Each row of the table is one of 7 crystals that contain rhodium. The columns hold Debye temperature and mean nearest-neighbour distance, and these were computed in UPET with PET-OMat-S.

```
crystal,structure,elastic Debye temperature (K),mean nearest-neighbour distance (Å)
Cu2AgRh,P2/m,304,2.672
TiTaRhRu,P4mm,331,2.666
CuRh3,Pmmm,411,2.654
Nb6CoRh,Pm-3,414,2.633
MnFeRh2,Heusler,411,2.626
Al3Rh,R-3m,443,2.623
Al5CoRh4,P4/m,491,2.546
```

Al5CoRh4 has the highest Debye temperature in the table, 491 K. At the other end, Cu2AgRh has the lowest Debye temperature, 304 K. Most crystals with a higher Debye temperature have a smaller mean nearest-neighbour distance. This is a tendency, not a strict rule. The tendency does not hold everywhere. Take Nb6CoRh and MnFeRh2. The Debye temperature of Nb6CoRh is 414 K and that of MnFeRh2 is 411 K, so Nb6CoRh has the higher Debye temperature. Even so, the mean nearest-neighbour distance of Nb6CoRh is larger than that of MnFeRh2, 2.633 Å compared with 2.626 Å.